## Table of lattice parameters a for crystals of space group P4/nmm that contain germanium

Lattice parameters a of 14 crystals of space group P4/nmm that contain germanium, from PET-OMAD-S calculations in UPET 0.3.1. Mean atomic mass: from the formula, not from the calculations.

```
crystal    mean atomic mass (u)  a (Å)
TaWGe                    145.81   3.73
TaPdGe                   120.00   3.84
HfPdGe                   119.18   3.98
ScAuGe                   104.85   4.71
ZrGeTe                    97.15   3.85
PdMoGe                    91.67   3.74
NiPdGe                    79.25   3.57
Be2Ge2Pb                  74.10   4.05
Cu2Ge                     66.57   3.68
CaZn2Ge2                  63.22   4.21
LiBe2GePb                 60.96   3.90
LiBe2CdGe                 42.00   3.64
NaAlGe                    40.87   4.14
CaGeBN                    34.38   3.74
```

Lattice parameter a shows no clear dependence on mean atomic mass among these crystals.